## Crystals of space group C2/m: formation energy and mean nearest-neighbour distance

Below are 13 crystals of space group C2/m. The columns give their formation energy and mean nearest-neighbour distance. These values come from PBEsol calculations in VASP 6.6.1.

| crystal | formation energy (eV/atom) | mean nearest-neighbour distance (Å) |
|---|---|---|
| SnBiSbTe4 | -0.079 | 3.0359 |
| InTe | -0.268 | 2.8617 |
| Ge5Se3S2 | -0.245 | 2.7037 |
| Al2W3 | 0.006 | 2.6781 |
| CaLaPd4Ge4 | -0.810 | 2.6212 |
| Ti2WSi6 | -0.490 | 2.6138 |
| Ru2W3Si10 | -0.420 | 2.5064 |
| InBiOF5 | -2.044 | 2.1374 |
| Ge6C5 | 1.085 | 2.1136 |
| CdBi2O6 | -0.857 | 2.0829 |
| NaLiTi2O4 | -2.625 | 2.0776 |
| HgGeO3 | -1.088 | 1.9243 |
| MgAs2O6 | -1.534 | 1.7408 |

Of all crystals here, Ge6C5 has the highest formation energy. Its value is 1.085 eV/atom. The lowest formation energy is that of NaLiTi2O4, at -2.625 eV/atom. The mean nearest-neighbour distance mostly grows with the formation energy. A few crystals may break this pattern. An exception: Ge6C5 has a formation energy of 1.085 eV/atom, above the -0.268 eV/atom of InTe. Its mean nearest-neighbour distance, 2.1136 Å, is smaller than the 2.8617 Å of InTe. Among the crystals here, 5 contain oxygen. For these, the formation energy averages -1.630 eV/atom. For all others it averages -0.153 eV/atom.